### Calculated values of density of states near the Fermi level and distance to the site's neighbours across point defects in crystals that contain zirconium

Using VASP at the PBEsol level, we calculated the density of states near the Fermi level and distance to the site's neighbours of 10 point defects in crystals that contain zirconium. The results are tabulated below.

```
crystal,crystal structure,defect,DOS within 0.4 eV of the Fermi level (states/eV per atom),mean distance to neighbours (Å)
Zr3Sn,Pm-3n,12.5% Ge,1.261,3.04
ZrTi2,P-6m2,"Ta-doped, cell of 36 atoms",1.199,2.89
Zr3CN,R3c,25% S,0.536,2.46
NaZrAl4,Pm,"Hg-doped, cell of 24 atoms",0.478,3.05
ZrTiSeC,R3m,"Te-doped, cell of 28 atoms",0.385,2.79
Zr2HfTiN4,P2/m,"12.5% W, +1.2% biaxial strain in the (001) plane",0.380,2.27
ZrHfCN,P3m1,"Mo-doped, cell of 36 atoms",0.314,2.23
Zr3NbC4,R-3m,"Na-doped, cell of 32 atoms",0.275,2.42
ZrC,rock salt,25% Ta,0.221,2.30
Zr4C3N,R-3m,"B-doped, cell of 32 atoms",0.172,2.36
```

As a rule, though not in every case, the distance to the site's neighbours is larger where the density of states near the Fermi level is higher. The tendency does not hold for Mo-doped ZrHfCN and B-doped Zr4C3N. The density of states near the Fermi level is 0.314 states/eV per atom for Mo-doped ZrHfCN and 0.172 states/eV per atom for B-doped Zr4C3N, while the distance to the site's neighbours is 2.23 Å and 2.36 Å respectively, so the distance to the site's neighbours of Mo-doped ZrHfCN is smaller. Hg-doped NaZrAl4 tops the table for distance to the site's neighbours with 3.05 Å, while Mo-doped ZrHfCN comes last with 2.23 Å.